The table below lists the bulk modulus and elastic constant C44 of 17 crystals that contain antimony, all calculated with PET-OMat-S in UPET 0.3.1.

```
crystal	structure	bulk modulus (GPa)	C44 (GPa)
ScNiSb	half-Heusler	104.1	66.7
CaFeSbF	P4/nmm	93.1	31.9
GdYPt2Sb2	R3m	97.3	45.7
FeHgSb2	P-3m1	44.4	22.1
V2MnCoSb2	R3m	119.0	71.3
InBSb2	P-4m2	55.4	33.7
ZnFe2HgSb4	P-3m1	76.3	26.1
Li6CoSb2	P-62m	32.3	6.4
CuAuBiSb	P3m1	74.0	18.6
InAu2BiSb2	R3m	60.2	4.2
YbNiSb	half-Heusler	94.9	55.8
LaCeSb2Te2	P4mm	51.7	27.6
InCu2BiSb2	R3m	54.2	10.6
In5Sb3As2	R3m	39.8	15.9
BaTi2Sb2S	P4/mmm	57.8	20.9
AlGa2In3Sb6	P3m1	39.7	17.9
Li2BiSbO6	P4/m	116.8	44.2
```

Crystals with a higher elastic constant C44 tend to have a higher bulk modulus as well, although the trend is not without exceptions. FeHgSb2 and InAu2BiSb2 show that the rule can fail. The elastic constant C44 is higher for FeHgSb2 (22.1 GPa) than for InAu2BiSb2 (4.2 GPa), whereas the bulk modulus is lower for FeHgSb2 (44.4 GPa) than for InAu2BiSb2 (60.2 GPa). One more exception involves LaCeSb2Te2 and CuAuBiSb. If we compare the two, the elastic constant C44 of LaCeSb2Te2 is higher, 27.6 GPa against 18.6 GPa. Its bulk modulus, however, is lower: 51.7 GPa for LaCeSb2Te2 and 74.0 GPa for CuAuBiSb.